For 10 crystals of space group P3m1, we calculated the mean nearest-neighbour distance, maximum atomic spin moment and degree of spin polarisation near the Fermi level with PBE+D3(BJ), using VASP 6.6.1. The results are collected in the table below.

| crystal | mean nearest-neighbour distance (Å) | max. spin moment of an atom (μB) | degree of spin polarisation (%) |
|---|---|---|---|
| ReMoTeS3 | 2.451 | 0.2 | 5.79 |
| ZrVTe2S2 | 2.563 | 0.4 | 30.11 |
| ReWTeSe3 | 2.560 | 0.4 | 18.93 |
| VMo2Se3S3 | 2.422 | 0.7 | 38.81 |
| NbVTeS3 | 2.458 | 0.7 | 3.99 |
| VWTe2Se2 | 2.574 | 0.8 | 35.55 |
| TaVSe2S2 | 2.451 | 0.8 | 20.27 |
| V2TeSe2S | 2.468 | 0.9 | 45.35 |
| ZrVSe2S2 | 2.501 | 1.2 | 63.29 |
| HfVPtTe6 | 2.756 | 1.7 | 51.54 |

As a rule, the degree of spin polarisation near the Fermi level tends to be higher where the maximum atomic spin moment is larger. Compare NbVTeS3 and ZrVTe2S2: NbVTeS3 has a larger maximum atomic spin moment, 0.7 μB against 0.4 μB, and still its degree of spin polarisation near the Fermi level of 3.99 % is lower than the 30.11 % of ZrVTe2S2. HfVPtTe6 has the largest maximum atomic spin moment in the table, 1.7 μB, and ReMoTeS3 the smallest, 0.2 μB.